## Results for sheets that contain selenium: energy above the bulk, ionisation energy, electron affinity and band gap

Listed below are the energy above the bulk, ionisation energy, electron affinity and band gap of 14 sheets that contain selenium. All values were calculated at the PBE+D3(BJ) level, with Quantum ESPRESSO 7.5 used throughout.

<table>
<tr><th>crystal</th><th>form</th><th>energy above the bulk (J/m²)</th><th>ionisation energy (eV)</th><th>electron affinity (eV)</th><th>band gap (eV)</th></tr>
<tr><td>GeSn3Se8</td><td>single layer</td><td>0.4</td><td>5.84</td><td>5.422</td><td>0.4</td></tr>
<tr><td>InBiSe3</td><td>single layer</td><td>0.4</td><td>5.71</td><td>5.060</td><td>0.6</td></tr>
<tr><td>Bi2Se2S</td><td>2 layers</td><td>0.4</td><td>5.60</td><td>5.056</td><td>0.5</td></tr>
<tr><td>Bi2TeSe2</td><td>2 layers</td><td>0.4</td><td>5.51</td><td>4.787</td><td>0.7</td></tr>
<tr><td>ZnBi2Se4</td><td>single layer</td><td>0.4</td><td>5.54</td><td>4.676</td><td>0.9</td></tr>
<tr><td>In4Se3S</td><td>2 layers</td><td>0.3</td><td>5.72</td><td>4.553</td><td>1.2</td></tr>
<tr><td>MgIn2Se4</td><td>single layer</td><td>0.3</td><td>5.31</td><td>4.480</td><td>0.8</td></tr>
<tr><td>Bi4Te4SeS</td><td>single layer</td><td>0.4</td><td>5.37</td><td>4.418</td><td>1.0</td></tr>
<tr><td>Bi2Sb4Te6Se3</td><td>2 layers</td><td>0.4</td><td>4.86</td><td>4.396</td><td>0.5</td></tr>
<tr><td>In3Se2S</td><td>single layer</td><td>0.3</td><td>6.09</td><td>4.377</td><td>1.7</td></tr>
<tr><td>BiAsTe2Se</td><td>single layer</td><td>0.5</td><td>5.13</td><td>4.363</td><td>0.8</td></tr>
<tr><td>Sb4Te5Se</td><td>single layer</td><td>0.5</td><td>4.86</td><td>4.222</td><td>0.6</td></tr>
<tr><td>Sb4Te4SeS</td><td>single layer</td><td>0.5</td><td>4.89</td><td>4.162</td><td>0.7</td></tr>
<tr><td>Sb4Te3Se3</td><td>single layer</td><td>0.6</td><td>4.45</td><td>4.075</td><td>0.4</td></tr>
</table>

Among the crystals listed, the electron affinity is largest for GeSn3Se8, at 5.422 eV, and smallest for Sb4Te3Se3, at 4.075 eV. A higher ionisation energy is, in most cases, accompanied by a larger electron affinity. A departure from this tendency is seen for In3Se2S and Bi2TeSe2. Although the ionisation energy of In3Se2S (6.09 eV) is higher than that of Bi2TeSe2 (5.51 eV), its electron affinity is smaller, at 4.377 eV against 4.787 eV. When the crystals are divided according to whether they contain antimony, mean electron affinities of 4.214 eV (for the 4 that do) and 4.719 eV (for the others) are found.